# Films with (100) faces that contain platinum and their calculated work function and density of states near the Fermi level

The work function and density of states near the Fermi level given here for 7 films with (100) faces that contain platinum were obtained by calculation, with PBEsol as the method and Quantum ESPRESSO 7.5 as the code. The structures used here were relaxed beforehand with PBE, a separate method from the one used for the properties.

```
crystal,crystal structure,film,work function (eV),DOS within 0.2 eV of the Fermi level (states/eV per atom)
PtSi(100),Pnma,11.3 Å,5.04,0.288
NiPtSi2(100),Pmn2_1,8.8 Å,4.96,0.443
Cu2Pt(100),C2/m,15.8 Å,5.02,0.533
HfPtGe2(100),Pmn2_1,7.7 Å,4.44,0.672
TiPt(100),–,"9 Å, Pt at the surface",4.44,1.229
Ti2AuPt(100),–,"9 Å, Au at the surface",4.67,1.248
Ti2PdPt(100),–,"9 Å, Pd at the surface",4.37,1.258
```

Across the table, crystals with a higher density of states near the Fermi level mostly have a smaller work function, although the link is not strict. One exception is Ti2AuPt(100) compared with HfPtGe2(100). Although the density of states near the Fermi level of Ti2AuPt(100) is higher, at 1.248 states/eV per atom against 0.672 states/eV per atom, its work function of 4.67 eV is larger than the 4.44 eV of HfPtGe2(100). Averaged over the 3 crystals that contain titanium, the density of states near the Fermi level is 1.245 states/eV per atom. For the rest of the table the mean is 0.484 states/eV per atom. The highest density of states near the Fermi level in this set belongs to Ti2PdPt(100) (1.258 states/eV per atom), and the lowest density of states near the Fermi level belongs to PtSi(100) (0.288 states/eV per atom).